We look at 9 films that contain antimony in this table. The columns hold the ionisation energy and band gap. Every value was calculated with VASP using HSE03. Keep in mind where the structures come from. They were relaxed earlier with r2SCAN.

```
crystal	crystal structure	film	ionisation energy (eV)	band gap (eV)
Ga5Sb2As2P(11-20)	R3m	4.1 Å	5.4	1.83
InSb(11-20)	wurtzite	4.6 Å	5.3	1.82
GaIn2SbAs2(100)	Imm2	8.6 Å	5.1	1.44
Al2InSb3(010)	Imm2	13.3 Å	5.0	1.03
ZnSnSb2(110)	I-42d	4.5 Å	5.1	0.88
In5Sb3P2(100)	Imm2	6.6 Å	5.1	0.77
BSb(110)	zinc blende	9.2 Å	5.0	0.68
GaIn2Sb3(010)	Imm2	20.3 Å	4.7	0.65
Ga3Sb2As(100)	I-4m2	6.3 Å	4.9	0.41
```

Now compare ionisation energy and band gap. Crystals with a higher ionisation energy mostly have a larger band gap as well. This is a tendency, not a strict rule. The trend does not hold for every pair. Compare In5Sb3P2(100) with Al2InSb3(010). The ionisation energy of In5Sb3P2(100) is 5.1 eV, that of Al2InSb3(010) is 5.0 eV. But the band gap of In5Sb3P2(100) is smaller, at 0.77 eV against 1.03 eV. In this set, Ga5Sb2As2P(11-20) has the highest ionisation energy: 5.4 eV. GaIn2Sb3(010) lies at the other end, with 4.7 eV.